**Calculated outward shift of the neighbours, maximum shift of a host atom and defect formation energy of point defects in crystals that contain aluminium**

This table holds 16 point defects in crystals that contain aluminium. Each row gives the outward shift of the neighbours, maximum shift of a host atom and defect formation energy, calculated with PBEsol in VASP 6.6.1.

| crystal | crystal structure | defect | mean outward shift of neighbours (Å) | max. shift of a host atom (Å) | defect formation energy (eV) |
|---|---|---|---|---|---|
| Al4Sb3As | I-42m | Sb-on-As antisite, cell of 32 atoms | 0.14 | 0.15 | 0.646 |
| MgAl2Cu | Cmcm | Al vacancy, cell of 31 atoms | −0.03 | 0.16 | 1.730 |
| Al3NiCuPt | I4/mmm | Cu vacancy, cell of 23 atoms | −0.04 | 0.09 | 0.128 |
| AlGaIn2P4 | P3m1 | Al-on-P antisite (next to 1 Al and 3 In), cell of 32 atoms | 0.10 | 0.28 | 2.728 |
| TiAl6W | C2/m | W-on-Al antisite (next to 8 Al, 1 Ti and 3 W), cell of 24 atoms | −0.03 | 0.07 | 2.155 |
| Y2ScAlN4 | P2/m | Al-on-Y antisite (site 2 of 2), cell of 32 atoms | −0.14 | 0.17 | 1.617 |
| Al2Ru | I4/mmm | Al vacancy, cell of 26 atoms | −0.02 | 0.17 | 2.817 |
| NbAl2Ru3 | Cmmm | Ru-on-Nb antisite, cell of 24 atoms | 0.00 | 0.07 | 2.276 |
| AlInO3 | P6_3/mmc | In vacancy, cell of 29 atoms | 0.23 | 0.23 | 8.777 |
| AlGa2N3 | Imm2 | Al-on-Ga antisite, cell of 30 atoms | −0.05 | 0.05 | −1.744 |
| AlCl3 | – | Al-on-Cl antisite, sheet, cell of 32 atoms | 0.15 | 0.43 | 3.322 |
| AlCu | P4/mmm | Cu-on-Al antisite, cell of 32 atoms | −0.03 | 0.09 | −0.691 |
| Ba2TaAlO6 | P4/mmm | Ta vacancy, cell of 39 atoms | 0.21 | 0.45 | 15.099 |
| Ti2AlCu | P4/mmm | Cu-on-Al antisite, cell of 32 atoms | −0.01 | 0.03 | 0.791 |
| Al3GaAs2N2 | R3m | As-on-Al antisite (site 3 of 3), cell of 32 atoms | 0.25 | 0.25 | 2.687 |
| AlN | wurtzite | N vacancy, cell of 47 atoms | −0.02 | 0.08 | 3.142 |

The outward shift of the neighbours of the As-on-Al antisite in Al3GaAs2N2 is 0.25 Å. This is the largest value here. The smallest value belongs to the Al-on-Y antisite in Y2ScAlN4, at −0.14 Å. Crystals with a larger outward shift of the neighbours mostly have a higher defect formation energy as well. An exception is the Sb-on-As antisite in Al4Sb3As against the Al vacancy in Al2Ru: the Sb-on-As antisite in Al4Sb3As has the larger outward shift of the neighbours of the two (0.14 Å against −0.02 Å), yet its defect formation energy of 0.646 eV is lower than that of the Al vacancy in Al2Ru (2.817 eV).

All defects here are neutral, and we take their energies for atoms exchanged with the pure elements.